**Computed values of band gap and ionisation energy for films that contain nitrogen**

Using PBE+D3(BJ) in SIESTA, the band gap and ionisation energy were calculated for 11 films that contain nitrogen, and these values make up the table below. The crystal structures used here had already been relaxed with PBE before these calculations were carried out.

```
crystal	crystal structure	film	band gap (eV)	ionisation energy (eV)
SrMg2N2(11-20)	P-3m1	3.6 Å	0.7	2.5
GaIn2As2N(100)	I-4m2	4.0 Å	0.3	4.5
Ga2InN3(010)	Cm	15.0 Å	0.8	5.1
InAlN2(100)	Pna2_1	5.8 Å	1.3	5.3
AlGaPN(11-20)	R3m	7.1 Å	1.0	5.3
Sn3N4(0001)	P6_3/m	6.9 Å	0.2	5.6
AlN(10-10)	wurtzite	5.4 Å	2.6	5.6
Si3N4(0001)	P6_3/m	7.3 Å	1.8	5.7
ZnSiN2(010)	Pna2_1	6.3 Å	2.5	6.0
LiPN2(110)	I-42d	9.7 Å	2.9	6.1
SiGeN2O(010)	Cm	7.5 Å	1.4	6.4
```

There is a tendency in the table for a larger band gap to go together with a higher ionisation energy, even if not every crystal fits it. Ga2InN3(010) does not follow this trend, however: its band gap is larger than that of Sn3N4(0001) (0.8 eV against 0.2 eV), yet its ionisation energy, 5.1 eV, is lower than the 5.6 eV of Sn3N4(0001). This is not the only exception, as the values for AlN(10-10) and SiGeN2O(010) show too: at 2.6 eV, the band gap of AlN(10-10) is larger than the 1.4 eV of SiGeN2O(010), but the ionisation energy of AlN(10-10), 5.6 eV, is lower than the 6.4 eV of SiGeN2O(010). If the table is split into the 3 crystals that contain silicon and the others, the mean ionisation energy is 6.0 eV for the first group and 5.0 eV for the second. The ionisation energy ranges from 2.5 eV for SrMg2N2(11-20), which has the lowest ionisation energy, up to 6.4 eV for SiGeN2O(010), which has the highest ionisation energy.